The table lists the band gaps of 14 crystals of two elements, calculated with PW91 in GPAW. Before these calculations, all structures had been relaxed with r2SCAN. The mean atomic mass needs no calculation beyond the formula.

```
crystal            mean atomic mass (u)  band gap (eV)
BeF2 (P3_121)                      15.7          8.704
HfO2 (Pbcn)                        70.2          4.739
CaBr2 (rutile)                     66.6          4.351
HfO2 (Pa-3)                        70.2          3.903
SiC (wurtzite)                     20.0          2.302
SiO2 (fluorite)                    20.0          2.072
InI (Cmcm)                        120.9          1.270
RuP4 (P2_1/c)                      45.0          0.779
AlCl3 (ReO3 type)                  33.3          0.709
WSe3 (P4/ncc)                     105.2          0.641
FeP2 (Pnnm)                        39.3          0.410
LiAg (Cmcm)                        57.4          0.000
MoN (P6_3/mmc)                     55.0          0.000
NbAs (I4_1md)                      83.9          0.000
```

Here the band gap says little about the mean atomic mass.

PW91 usually gives band gaps below the measured values.